The values below are calculated with PBE in SIESTA and cover the formation energies of 8 crystals of four elements. Only the mean atomic mass derives from the formula itself, not from the calculations.

| crystal | formation energy (eV/atom) | mean atomic mass (u) |
|---|---|---|
| CoNiIr2Ru4 (Pmmn) | 0.0802 | 113 |
| In2NiAu4Sn (Pmm2) | 0.0133 | 149 |
| FeNiPdPt (Pmm2) | -0.1413 | 104 |
| Ga4InSb2P3 (Cm) | -0.2437 | 73 |
| Ta2Nb2CN3 (P-6m2) | -0.9901 | 75 |
| MoGeH2O6 (R-3) | -1.2233 | 27 |
| ZnCdGeO4 (Pmma) | -1.3616 | 45 |
| Ta2NbBiO10 (Pm) | -2.1846 | 59 |

The mean atomic mass and the formation energy follow a common tendency, with a higher mean atomic mass generally going with a higher formation energy. Ta2NbBiO10 departs from this trend: its mean atomic mass is higher than that of MoGeH2O6 (59 u against 27 u), yet its formation energy is lower (-2.1846 eV/atom against -1.2233 eV/atom). For the 3 crystals that contain oxygen, we find a mean formation energy of -1.5898 eV/atom. The remaining crystals average -0.2563 eV/atom.